Here we give calculated band gap, volume per atom, density and formation energy for 11 crystals that contain barium. All values come from PBE runs in ABINIT 10.8.3.

```
crystal,band gap (eV),volume per atom (Å³),density (g/cm³),formation energy (eV/atom)
BaTi2PbO6 (P4/mmm),1.83,12.7,6.992,-2.68
Ba2TaAlO6 (P4/mmm),0.98,13.2,7.304,-2.93
Ba2TaGaO6 (P4/mmm),1.30,13.6,7.561,-2.66
Ba2HfTiO6 (Amm2),2.92,14.2,7.004,-3.22
BaZn2B2 (I4/mmm),0.00,17.3,5.553,0.38
BaGa2B2 (I4/mmm),0.00,17.5,5.650,0.28
BaIr2B2 (I4/mmm),0.00,17.9,10.096,-0.51
BaMgS2 (R-3m),1.99,25.0,3.743,-1.63
BaLiAs (P-6m2),0.63,27.3,4.437,-0.97
Ba2HfS4 (I4/mmm),0.87,27.8,4.965,-1.96
Ba2SrBiP (P4/mmm),0.00,39.3,5.093,-0.96
```

Crystals with a larger band gap tend to have a lower formation energy. Despite a band gap of 1.99 eV, larger than the 0.98 eV of Ba2TaAlO6, BaMgS2 has a formation energy of −1.63 eV/atom, which is higher than the −2.93 eV/atom of Ba2TaAlO6. Averaged over the 3 entries that contain boron, the band gap is 0.00 eV. For the rest it is 1.31 eV.